A comparison of mean nearest-neighbour distance, effective hole mass and formation energy across crystals that contain aluminium

For 10 crystals that contain aluminium, the mean nearest-neighbour distance, effective hole mass and formation energy were calculated with r2SCAN using the unnamed plane-wave code, and the results are gathered in the following table.

```
crystal,mean nearest-neighbour distance (Å),hole mass (mₑ),formation energy (eV/atom)
AlInSe2 (Pmmn),2.61,0.18,-0.659
Al6BiSb5 (P-4m2),2.68,0.18,-0.222
Al4In3As4P3 (R3m),2.46,0.26,-0.516
AlInB2P4 (Amm2),2.15,0.29,-0.167
ScAl2GaN4 (P4/mmm),2.04,0.36,-1.207
Al4InN5 (R-3m),2.07,0.65,-1.044
Sc2AlInN4 (R-3m),2.20,0.65,-1.339
Al2Cu2SeS3 (C2),2.29,0.72,-0.927
YScAl2O6 (R32),1.93,0.96,-3.537
Mg2AlAgSe4 (I-42m),2.47,1.62,-1.108
```

Broadly speaking, the effective hole mass falls as the formation energy rises in this set, so that crystals with a higher formation energy mostly show a smaller effective hole mass. An exception can be seen in Al2Cu2SeS3 compared with ScAl2GaN4, since Al2Cu2SeS3 has a higher formation energy (-0.927 eV/atom as opposed to -1.207 eV/atom) but a larger effective hole mass (0.72 mₑ as opposed to 0.36 mₑ). Likewise, AlInB2P4 has a higher formation energy than AlInSe2, with -0.167 eV/atom as opposed to -0.659 eV/atom, but its effective hole mass is larger: 0.29 mₑ for AlInB2P4 and 0.18 mₑ for AlInSe2. For the 3 crystals that contain scandium, the formation energy averages -2.028 eV/atom, whereas for the remaining crystals it averages -0.663 eV/atom.

It should be kept in mind that such calculations do not establish whether every one of these crystals can be synthesised, and some are known only as hypothetical structures.